Calculated surface energy and mean nearest-neighbour distance of films that contain silver

The surface energy and mean nearest-neighbour distance of 10 films that contain silver are shown below. They were computed with SIESTA at the LDA level.

\begin{tabular}{lrrrr}
\hline
crystal & crystal structure & film & surface energy (J/m²) & mean nearest-neighbour distance (Å) \\
\hline
InAg3(111) & Cu3Au type & 4.8 Å & 1.0 & 2.900 \\
Ag3Sn(100) & Pmmn & 4.8 Å & 1.1 & 2.888 \\
Ag3Au2(0001) & R-3m & 11.8 Å & 1.5 & 2.847 \\
ZrAg(001) & P4/nmm & 6.5 Å & 2.9 & 2.837 \\
InAg(11-20) & WC type & 7.9 Å & 0.7 & 2.798 \\
MgCdAg2(110) & Heusler & 7.0 Å & 1.2 & 2.797 \\
InAgAu(11-20) & R3m & 4.7 Å & 1.2 & 2.760 \\
Ag3Pt(111) & Cu3Au type & 4.6 Å & 1.6 & 2.722 \\
InNiAg(100) & I4mm & 4.7 Å & 1.7 & 2.579 \\
BaNiAgP2(100) & I-4m2 & 8.2 Å & 0.9 & 2.450 \\
\hline
\end{tabular}

InAg3(111) has the largest mean nearest-neighbour distance in the table (2.900 Å). The smallest belongs to BaNiAgP2(100) (2.450 Å). These crystals show no clear trend in the mean nearest-neighbour distance with the surface energy.